Calculations with PBEsol in GPAW provide the effective hole mass, minimum direct gap and density of the 15 crystals of four elements shown in the table below.

| crystal | structure | hole mass (mₑ) | minimum direct gap (eV) | density (g/cm³) |
|---|---|---|---|---|
| KAsCO | R3m | 1.344 | 3.13 | 2.138 |
| Ca3ZrTi2O9 | P-3m1 | 1.300 | 2.44 | 4.079 |
| Si2GeSnO8 | P2/m | 1.312 | 2.43 | 5.580 |
| RbPbI2Br | Pmmm | 0.384 | 2.03 | 4.830 |
| TaNbCu6S8 | P-42m | 0.757 | 1.92 | 4.697 |
| ScTaSn2O6 | Fm-3m | 0.370 | 1.77 | 7.060 |
| SiGe2SnO8 | Imm2 | 1.315 | 1.71 | 5.967 |
| Nb2SnPb3O9 | P-3m1 | 1.454 | 1.50 | 7.854 |
| LiGa2AgS4 | I-42m | 0.834 | 1.47 | 3.874 |
| Zn2PbSeS2 | I-4m2 | 0.380 | 1.27 | 5.409 |
| KNa4CuSb2 | R-3m | 0.383 | 1.01 | 3.278 |
| AlCuAsCl | R3m | 0.329 | 0.98 | 3.921 |
| MgZnH2F2 | Cmmm | 0.720 | 0.85 | 3.437 |
| Mg2GeSnO6 | Cm | 4.336 | 0.60 | 4.702 |
| Na6AsPSe8 | P-4 | 0.744 | 0.59 | 3.790 |

The minimum direct gap and the density show no discernible correlation here. The density ranges from 2.138 g/cm³ for KAsCO to 7.854 g/cm³ for Nb2SnPb3O9.